## Work function and density of states near the Fermi level in a set of films with (010) faces

In the following table I have gathered the work function and density of states near the Fermi level of 17 films with (010) faces, which were obtained from LDA calculations carried out in CP2K. These calculations start from crystal structures which had been relaxed with PBEsol beforehand.

\begin{tabular}{lrrrr}
\hline
crystal & crystal structure & film & work function (eV) & DOS within 0.2 eV of the Fermi level (states/eV per atom) \\
\hline
ZrTiSi4(010) & Amm2 & 7.2 Å & 4.590 & 0.64 \\
Ni2SiGe(010) & Pmc2\_1 & 17.0 Å & 4.447 & 0.43 \\
CoNiSiGe(010) & P2\_1/m & 4.9 Å & 4.686 & 0.64 \\
TiCoSi(010) & Pnma & 5.5 Å & 4.625 & 0.78 \\
MnCrAs2(010) & Pmc2\_1 & 18.2 Å & 3.337 & 0.68 \\
TiAs2(010) & Pnnm & 9.8 Å & 4.770 & 0.71 \\
CuAg2Sn(010) & P2\_1/m & 9.1 Å & 4.864 & 0.26 \\
Ti2VCN2(010) & Immm & 4.2 Å & 3.470 & 0.49 \\
ZrTiSi2(010) & P2\_1/m & 5.5 Å & 4.139 & 0.55 \\
V2C(010) & Pbcn & 5.7 Å & 3.823 & 1.04 \\
FeNiB(010) & Ima2 & 10.0 Å & 3.881 & 0.74 \\
VNi2(010) & Immm & 3.5 Å & 4.819 & 2.20 \\
NiSi(010) & Pmmn & 9.8 Å & 5.028 & 0.36 \\
Na6ZnSn2(010) & C2/m & 8.1 Å & 3.329 & 0.40 \\
TiMoSi2(010) & P-6m2 & 5.8 Å & 4.017 & 1.01 \\
GaIn2AsN2(010) & Imm2 & 7.5 Å & 4.473 & 0.17 \\
TiVSi2(010) & Cmmm & 6.3 Å & 4.180 & 0.81 \\
\hline
\end{tabular}

The work function ranges from 3.329 eV for Na6ZnSn2(010), which has the smallest work function, up to 5.028 eV for NiSi(010), which has the largest work function. The density of states near the Fermi level does not follow the work function in any obvious pattern across this set of crystals.